# Crystals of space group P4mm and their formation energy, maximum atomic spin moment and degree of spin polarisation near the Fermi level

We consider 11 crystals of space group P4mm. Their formation energy, maximum atomic spin moment and degree of spin polarisation near the Fermi level were calculated with VASP 6.6.1 at the PBE level and are listed below. Calculations such as these say nothing about whether each crystal can be made, and some of the crystals exist only on paper.

\begin{tabular}{lrrr}
\hline
crystal & formation energy (eV/atom) & max. spin moment of an atom (μB) & degree of spin polarisation (\%) \\
\hline
Al2CuPtRu2 & -0.340 & 1.204 & 1.9 \\
SrCaCr2Bi4 & -0.180 & 3.686 & 57.5 \\
FeCo2Ni4Pt & -0.062 & 2.788 & 62.4 \\
Cd3CoAgPd3 & -0.014 & 1.718 & 53.8 \\
Ta3Ru3N4 & -0.492 & 0.516 & 6.7 \\
TiVMnCo & -0.296 & 0.839 & 55.1 \\
MnIrBi2O6 & -0.994 & 3.822 & 23.8 \\
Co3NiPtSi5 & -0.328 & 0.603 & 45.0 \\
FeCoNiPd & 0.007 & 2.773 & 69.4 \\
Fe2SeI2O & -0.383 & 2.316 & 35.0 \\
FeCoNi2 & -0.015 & 2.612 & 66.0 \\
\hline
\end{tabular}

The formation energy is highest for FeCoNiPd, at 0.007 eV/atom, and lowest for MnIrBi2O6, at -0.994 eV/atom. On the whole, the crystals with the higher formation energy are also those with the higher degree of spin polarisation near the Fermi level.

Al2CuPtRu2 and MnIrBi2O6 form an exception: with formation energy values of -0.340 eV/atom and -0.994 eV/atom, the degree of spin polarisation near the Fermi level of Al2CuPtRu2 (1.9 %) is lower than that of MnIrBi2O6 (23.8 %). Comparing Cd3CoAgPd3 with SrCaCr2Bi4 yields one more exception: the formation energy is higher for Cd3CoAgPd3 (-0.014 eV/atom) than for SrCaCr2Bi4 (-0.180 eV/atom), but the degree of spin polarisation near the Fermi level of Cd3CoAgPd3 (53.8 %) is lower than that of SrCaCr2Bi4 (57.5 %). A mean formation energy of -0.118 eV/atom is found for the 6 crystals that contain cobalt, compared with -0.478 eV/atom for the rest.